## Table of band gaps for crystals that contain zirconium

This page collects the calculated band gaps of 10 crystals that contain zirconium, obtained with HSE06@PBE in GPAW 26.7.0. Before these calculations, the crystal structures had been relaxed with r2SCAN. The mean atomic mass is not a calculated result but follows from the formula.

```
crystal,structure,mean atomic mass (u),band gap (eV)
Ba4Zr3HfS12,P-1,69,2.10
ZrGe2O6,Immm,37,2.14
ZrIn2PbO6,R32,62,3.28
ZrSi2N4,P2_1/m,29,3.30
BaZrAl2O6,P4/mmm,38,3.59
ZrSnPb2O6,Amm2,72,3.63
SrZr2PbO6,P4/mmm,57,4.49
ZrHfNbAlO8,I-4,43,4.95
ZrHf3O8,Pm-3m,63,5.36
BaZrAl2O6,P2_1/c,38,5.77
```

Across these crystals, mean atomic mass and band gap do not follow each other in any clear way.